# Table of effective electron mass and effective hole mass for crystals of space group R-3m

For 11 crystals of space group R-3m, the effective electron mass and effective hole mass were calculated with LDA using SIESTA 5.4.2, and the results are collected below.

| crystal | electron mass (mₑ) | hole mass (mₑ) |
|---|---|---|
| NaSbN2 | 0.180 | 1.66 |
| SiSn3S8 | 0.401 | 0.67 |
| InAlN2 | 0.333 | 0.67 |
| HfIN | 1.009 | 0.51 |
| CdPbS2 | 0.217 | 0.48 |
| Mg6As3P | 0.092 | 0.45 |
| KYSe2 | 0.470 | 0.39 |
| NaTaN2 | 0.580 | 0.34 |
| NaNbN2 | 0.572 | 0.30 |
| SrPbSe2 | 0.196 | 0.28 |
| GaP | 0.273 | 0.22 |

The largest effective electron mass in the table belongs to HfIN (1.009 mₑ), the smallest effective electron mass to Mg6As3P (0.092 mₑ). The values of effective hole mass scatter without a clear dependence on effective electron mass. For the 5 crystals that contain nitrogen, the mean effective electron mass comes to 0.535 mₑ. The other crystals average 0.275 mₑ.